## Crystals of space group P4/mmm, calculated Fermi velocity, density of states near the Fermi level and net spin moment per atom

Calculations with rVV10 in VASP were carried out for 8 crystals of space group P4/mmm. The table lists the resulting Fermi velocity, density of states near the Fermi level and net spin moment per atom. The structures were not relaxed in these runs. They had been relaxed earlier with PBEsol. Unlike the other columns, the mean atomic mass came directly from the composition.

| crystal | mean Fermi velocity (×10⁵ m/s) | mean atomic mass (u) | DOS within 0.2 eV of the Fermi level (states/eV per atom) | net moment per atom (μB) |
|---|---|---|---|---|
| TiCu2Au | 2.647 | 92.98 | 0.8 | 0.1 |
| MnAl2Co | 3.194 | 41.96 | 0.6 | 0.4 |
| MnAl2Ni | 3.700 | 41.90 | 0.5 | 0.2 |
| Mn2CdSi | 3.982 | 62.59 | 0.5 | 1.1 |
| MnAl2Ir | 4.336 | 75.28 | 0.5 | 0.4 |
| FeNi | 4.456 | 57.27 | 0.6 | 1.5 |
| MnAl | 4.644 | 40.96 | 0.6 | 1.1 |
| BaMnAu2 | 4.762 | 146.55 | 0.6 | 1.0 |

A higher Fermi velocity mostly went together with a larger net spin moment per atom. BaMnAu2 and FeNi went against this trend. BaMnAu2 had the higher Fermi velocity of the two (4.762 ×10⁵ m/s against 4.456 ×10⁵ m/s), yet its net spin moment per atom was smaller: 1.0 μB against 1.5 μB. The Fermi velocity ranged from 2.647 ×10⁵ m/s for TiCu2Au to 4.762 ×10⁵ m/s for BaMnAu2.